**Table of volume per atom, minimum direct gap and density for crystals of four elements**

Here are 10 crystals of four elements with their volume per atom, minimum direct gap and density, calculated with r2SCAN using VASP 6.6.1.

```
crystal	structure	volume per atom (Å³)	minimum direct gap (eV)	density (g/cm³)
Mg4HfSiO8	C2/m	10.61	4.2	4.83
ZrHfGe2O8	Pm	11.35	4.6	6.62
Sc4AlIn3N8	Pm	11.54	1.7	5.96
LiSiBSe4	I-4	21.81	3.0	3.93
AlGaSbP	R3m	24.46	0.8	4.23
Zn4Te2SeS	Pmm2	24.68	1.4	5.28
KScPBr	R3m	26.71	2.5	3.03
MgCdHg2Se4	Pmm2	28.56	0.6	6.21
Sn2Pb3Te3Se2	I4mm	31.94	0.3	7.28
Ba2TlPCl2	P-6m2	34.85	0.9	4.61
```

Of all the crystals here, ZrHfGe2O8 has the largest minimum direct gap (4.6 eV) and Sn2Pb3Te3Se2 the smallest (0.3 eV). Crystals with a larger volume per atom mostly have a smaller minimum direct gap, though not in every case. KScPBr doesn't follow this. Its volume per atom is larger than that of AlGaSbP (26.71 Å³ against 24.46 Å³), yet its minimum direct gap, 2.5 eV, is larger than the 0.8 eV of AlGaSbP. Another case is Ba2TlPCl2, which has a larger volume per atom than MgCdHg2Se4 (34.85 Å³ vs. 28.56 Å³) and still ends up with a larger minimum direct gap: 0.9 eV, compared with 0.6 eV for MgCdHg2Se4. Whether all of these crystals can be made is not something these calculations tell us. Some are known only on paper.